This entry records the minimum direct gaps of 8 crystals of space group Pm. The values came from G0W0@PBE calculations run in VASP 6.6.1. The crystal structures had been relaxed with PBE+D3(BJ) before these calculations. Mean atomic masses were taken from the formulas, not from the calculations.

```
crystal       mean atomic mass (u)  minimum direct gap (eV)
Mo4Te3S5                      77.2                     1.39
GaInSe2                       85.6                     1.14
Mo4TeSeS6                     65.2                     1.56
GaInS2                        62.2                     1.90
TaVSe5                        89.5                     1.08
Mo4TeSe7                      88.7                     1.18
W2Mo2Se3S5                    79.7                     1.64
WMo3Te2Se3S3                  88.3                     1.07
```

A higher mean atomic mass tended to go with a smaller minimum direct gap in this table. One case ran the other way: TaVSe5, with the higher mean atomic mass (89.5 u against 88.3 u for WMo3Te2Se3S3), had a minimum direct gap of 1.08 eV, larger than the 1.07 eV of WMo3Te2Se3S3. Mean minimum direct gap: 1.51 eV for the 5 crystals that contain sulfur, 1.13 eV for the others.

The calculations left open whether each of these crystals can be made. Some were only ever described on paper.